**The elastic constant C44, Debye temperature and longitudinal speed of sound of crystals of four elements**

In the table below are the elastic constant C44, Debye temperature and longitudinal speed of sound of 19 crystals of four elements. These values were not taken from elsewhere but calculated by us with MACE-MPA-0 in MACE.

```
crystal             C44 (GPa)  elastic Debye temperature (K)  longitudinal speed of sound (km/s)
Ti2V2WC5 (R-3m)         225.9                          769.0                               8.678
Al4CoCuO8 (F-43m)       106.5                          655.8                               8.010
HfTaNb2C4 (P4/mmm)      173.7                          641.3                               7.532
MgTi4CoO8 (F-43m)        51.2                          499.3                               7.548
TaSi2SbO8 (I-4m2)        60.5                          499.0                               6.998
SrCaHf2O6 (P4/mmm)       66.0                          494.6                               6.444
Na3PH6O7 (R3)            20.6                          456.4                               5.539
Li2BiSbO6 (P4/m)         46.8                          450.1                               5.848
TaAlMoC (P-6m2)         110.8                          445.0                               5.775
Ga4CdCuO8 (F-43m)        70.6                          425.9                               5.919
HfTiWC2 (R3m)            63.3                          413.7                               5.556
ScAlSb2O6 (R3m)          23.8                          379.8                               5.320
AlGa3Au4O8 (P-3m1)       33.4                          339.6                               4.681
La2AlBiO6 (R-3)          27.9                          313.4                               4.958
Ga5As2P2N (R3m)          32.5                          306.7                               4.909
Sr2LaIrO6 (R-3)          28.9                          300.8                               4.901
ZrHfTiSe6 (P3m1)         20.7                          288.3                               4.491
AlGaIn2As4 (P-42m)       38.0                          254.2                               4.363
GdTlTeSe (R3m)           18.6                          163.3                               2.748
```

The elastic constant C44 ranges from 18.6 GPa for GdTlTeSe up to 225.9 GPa for Ti2V2WC5. There is a general tendency for the longitudinal speed of sound to be higher where the elastic constant C44 is higher, even if not every crystal follows it.

Against this trend, AlGaIn2As4 combines a higher elastic constant C44 than Na3PH6O7 (38.0 GPa versus 20.6 GPa) with a longitudinal speed of sound that is lower (4.363 km/s versus 5.539 km/s). Likewise, TaAlMoC does not follow the pattern when set beside MgTi4CoO8. Its elastic constant C44 is higher (110.8 GPa compared with 51.2 GPa), while its longitudinal speed of sound is lower (5.775 km/s compared with 7.548 km/s). On average, the elastic constant C44 is 143.4 GPa among the 4 crystals that contain carbon, compared with 43.1 GPa among the rest of the table.